Crystals that contain arsenic: calculated Fermi velocity and density of states near the Fermi level

Using LDA as implemented in FLEUR MaX-R8.1, we computed the Fermi velocity and density of states near the Fermi level of 8 crystals that contain arsenic. The table below summarizes these values. The crystal structures used here had been relaxed beforehand with a different method, PBE+D3(BJ). No calculation is needed for the mean atomic mass, which follows from the formula of each crystal.

| crystal | structure | mean atomic mass (u) | mean Fermi velocity (×10⁵ m/s) | DOS within 0.2 eV of the Fermi level (states/eV per atom) |
|---|---|---|---|---|
| PtAs2 | P-3m1 | 115.0 | 10.366 | 0.417 |
| TaAs2 | I4/mmm | 110.3 | 8.968 | 0.442 |
| WAs2 | I4/mmm | 111.2 | 5.647 | 0.624 |
| MoAs2 | I4/mmm | 81.9 | 5.421 | 0.688 |
| RhAsI | P3m1 | 101.6 | 4.963 | 0.498 |
| MoAsI | R3m | 99.3 | 3.535 | 0.241 |
| ScCuAsCl | R3m | 54.7 | 2.478 | 0.910 |
| VAsBr | P3m1 | 68.6 | 2.281 | 1.024 |

The values of the Fermi velocity span from 2.281 ×10⁵ m/s, found for VAsBr, to 10.366 ×10⁵ m/s, found for PtAs2. As a rule, though not without exceptions, a higher mean atomic mass goes along with a higher Fermi velocity in this set.

Compare WAs2 with TaAs2. The mean atomic mass is higher for WAs2 (111.2 u against 110.3 u), but the Fermi velocity of WAs2 is lower (5.647 ×10⁵ m/s against 8.968 ×10⁵ m/s). With an almost equal mean atomic mass, 110.3 u for TaAs2 and 111.2 u for WAs2, the two crystals still differ clearly in their Fermi velocity: 8.968 ×10⁵ m/s against 5.647 ×10⁵ m/s.